Listed here are 8 point defects in crystals that contain tin with their substitution energy, change in volume per atom and distance to the site's neighbours. I obtained every value from PBEsol calculations run in GPAW 26.7.0.

\begin{tabular}{lrrrrr}
\hline
crystal & crystal structure & defect & substitution energy (eV) & change in volume (\%) & mean distance to neighbours (Å) \\
\hline
Sn2TeSe & R-3m & In-doped, cell of 28 atoms & 0.19 & -0.49 & 3.04 \\
CdSnAs2 & I-42d & Pb-doped, cell of 32 atoms & 0.63 & 0.64 & 2.70 \\
Ta6SnPb & Pm-3 & Ge-doped, cell of 32 atoms & -1.73 & -1.20 & 2.86 \\
GeSn & R-3m & In-doped, cell of 28 atoms & 0.28 & -0.16 & 2.66 \\
SnC & zinc blende & Bi-doped, cell of 32 atoms & 2.49 & 1.62 & 2.31 \\
SnTe & rock salt & Se-doped, cell of 32 atoms & -0.19 & -0.95 & 3.05 \\
Rb2SnBr6 & Fm-3m & Ba-doped, cell of 36 atoms & -1.89 & -1.48 & 3.60 \\
Si2GeSn & P-4m2 & Bi-doped, cell of 32 atoms & 1.21 & 2.64 & 2.71 \\
\hline
\end{tabular}

Ba-doped Rb2SnBr6 has the largest distance to the site's neighbours in the table, at 3.60 Å, and Bi-doped SnC the smallest, at 2.31 Å. On the whole, the substitution energy falls as the distance to the site's neighbours rises, though not for every pair. Bi-doped Si2GeSn and In-doped GeSn go against this: Bi-doped Si2GeSn has the larger distance to the site's neighbours of the two (2.71 Å against 2.66 Å), yet its substitution energy is higher (1.21 eV against 0.28 eV).

I treat the defects as neutral and give their energies for atoms exchanged with the pure elements.